### Computed values for crystals of two elements: Debye temperature, bulk modulus and longitudinal speed of sound

The table covers 9 crystals of two elements. Its columns give the Debye temperature, bulk modulus and longitudinal speed of sound, as calculated with PET-OMAD-S in UPET.

\begin{tabular}{lrrrr}
\hline
crystal & structure & elastic Debye temperature (K) & bulk modulus (GPa) & longitudinal speed of sound (km/s) \\
\hline
V3Pt & Pm-3n & 425.97 & 221 & 5.7 \\
VW2 & Fmmm & 337.84 & 255 & 5.0 \\
Ti2W5 & Fmmm & 297.76 & 226 & 4.6 \\
CuRe & P4/mmm & 283.63 & 257 & 4.6 \\
IrGe & Pnma & 283.14 & 183 & 4.3 \\
PdPt3 & Cu3Au type & 231.06 & 254 & 4.1 \\
AlAg & I4\_1/amd & 228.98 & 99 & 4.3 \\
HfCu & R-3m & 206.55 & 106 & 3.5 \\
BaLi & CsCl type & 140.27 & 10 & 2.5 \\
\hline
\end{tabular}

The bulk modulus of CuRe is 257 GPa. This is the highest value in the table. The bulk modulus of BaLi is the lowest, at 10 GPa. The Debye temperature and the bulk modulus tend to rise together. A higher Debye temperature usually goes with a higher bulk modulus. Compare V3Pt and CuRe. The Debye temperature is 425.97 K for V3Pt and 283.63 K for CuRe. The bulk modulus is 221 GPa for V3Pt and 257 GPa for CuRe. So V3Pt has the higher Debye temperature but the lower bulk modulus. The Debye temperature is almost equal for PdPt3 (231.06 K) and AlAg (228.98 K). The bulk modulus is not: 254 GPa against 99 GPa.